Films that contain niobium, calculated surface energy, work function and mean nearest-neighbour distance

For 8 films that contain niobium, the surface energy, work function and mean nearest-neighbour distance were calculated with PBEsol in VASP. The values are given below.

| crystal | crystal structure | film | surface energy (J/m²) | work function (eV) | mean nearest-neighbour distance (Å) |
|---|---|---|---|---|---|
| NbFeO4(100) | Cmmm | 13.0 Å | 1.0 | 5.90 | 1.9052 |
| TaNb2C3(001) | I4/mmm | 20.0 Å | 1.7 | 3.69 | 2.1812 |
| Nb2CN(11-20) | P3m1 | 6.5 Å | 1.7 | 3.82 | 1.9797 |
| Nb2CS(11-20) | P6_3/mmc | 6.5 Å | 2.2 | 4.08 | 2.2254 |
| NbWSi4(010) | P2_1/m | 9.1 Å | 2.4 | 4.17 | 2.5650 |
| NbP(110) | I4_1md | 10.6 Å | 2.5 | 3.95 | 2.4665 |
| TiNbSi4(110) | F222 | 8.3 Å | 2.7 | 4.26 | 2.4968 |
| NbC(11-20) | P6_3/mmc | 7.8 Å | 3.4 | 3.79 | 2.1389 |

No clear relation between the work function and the mean nearest-neighbour distance is seen in this table. Split by whether they contain carbon, the crystals give mean work functions of 3.84 eV (4 crystals) and 4.57 eV (the rest).